We calculated the minimum direct gaps of 11 crystals that contain carbon with HSE06 in the unnamed code. The table collects the results. Before the calculations, each structure was relaxed with r2SCAN+rVV10. Mean atomic masses are taken from the formulas, not from the calculations.

| crystal | mean atomic mass (u) | minimum direct gap (eV) |
|---|---|---|
| Te2C (rutile) | 89.07 | 2.03 |
| Se2C (Pa-3) | 56.65 | 3.26 |
| Se2C (Pnma) | 56.65 | 2.92 |
| Se2C (Pna2_1) | 56.65 | 3.03 |
| AgCNO (Cm) | 37.47 | 3.75 |
| CuCNO (Cm) | 26.39 | 4.37 |
| CS2 (rutile) | 25.38 | 3.79 |
| CO2 (Pa-3) | 14.67 | 8.73 |
| CO2 (Pbcn) | 14.67 | 8.47 |
| CO2 (Cmce) | 14.67 | 9.05 |
| ZnH6C2 (P2_1/c) | 10.61 | 5.68 |

CO2 (Cmce) has the largest minimum direct gap in the table (9.05 eV), and Te2C has the smallest minimum direct gap (2.03 eV). Where the minimum direct gap is larger, the mean atomic mass is mostly lower. Against this tendency, CO2 (Pa-3) has a larger minimum direct gap than ZnH6C2 (8.73 eV and 5.68 eV) and still a higher mean atomic mass (14.67 u and 10.61 u).